Table of films with (100) faces that contain phosphorus with their minimum direct gap and mean nearest-neighbour distance

I calculated the minimum direct gap and mean nearest-neighbour distance for 7 films with (100) faces that contain phosphorus with r2SCAN, using the unnamed code, and put the results in the table below.

```
crystal          crystal structure    film  minimum direct gap (eV)  mean nearest-neighbour distance (Å)
ThAgPO(100)                 P4/nmm   7.9 Å                      0.3                                 2.41
In3SbAsP(100)                 Imm2   6.5 Å                      0.9                                 2.64
AlBP2(100)                    C2/m   5.9 Å                      0.9                                 2.00
Ga6Sb2AsP3(100)                 C2  18.4 Å                      1.0                                 2.42
Cd2SiSnP4(100)                 I-4  11.5 Å                      1.1                                 2.36
LaZnPO(100)                 P4/nmm   6.0 Å                      1.1                                 2.32
Ca4P2O(100)                 I4/mmm   9.0 Å                      1.1                                 2.52
```

Of all the crystals listed, In3SbAsP(100) has the largest mean nearest-neighbour distance and AlBP2(100) the smallest mean nearest-neighbour distance: 2.64 Å and 2.00 Å, respectively. In this set, knowing the minimum direct gap doesn't tell you much about the mean nearest-neighbour distance.